### Crystals that contain tin: density, Poisson's ratio and shear modulus

We ran PET-MAD-S 1.6 calculations in UPET 0.3.1 for 12 crystals that contain tin. The table shows the resulting density, Poisson's ratio and shear modulus.

```
crystal      structure  density (g/cm³)  Poisson's ratio  shear modulus (GPa)
Si4SnC5            R3m              4.2           0.1950               147.38
Si2Ge3Sn            Cc              4.6           0.2520                40.13
Cu4SnP4          P-43m              5.0           0.3985                19.14
Si4Ge6SnPb        Pmm2              5.1           0.2590                37.68
Sr2AlInSn2      P6_3mc              5.1           0.2365                24.58
SiGe3Sn2          P3m1              5.1           0.2706                30.20
Si3Ge5SnPb          P1              5.2           0.2512                37.61
Ge3Sn            P-4m2              5.4           0.2749                28.72
SiSn         CsCl type              5.9           0.4582                 5.20
MgSn2Sb2          R-3m              5.9           0.2658                23.22
ZnCdSnPbAs4        I-4              6.1           0.2990                25.13
GeSn2Pb            R3m              6.3           0.3112                18.12
```

Crystals with a higher density tend to have a lower shear modulus. Not all crystals follow it. Si3Ge5SnPb has a higher density than Cu4SnP4, 5.2 g/cm³ versus 5.0 g/cm³. Its shear modulus, however, is higher: 37.61 GPa versus 19.14 GPa. Of the crystals listed, 6 contain silicon. Their density averages 5.0 g/cm³, against 5.6 g/cm³ for the others.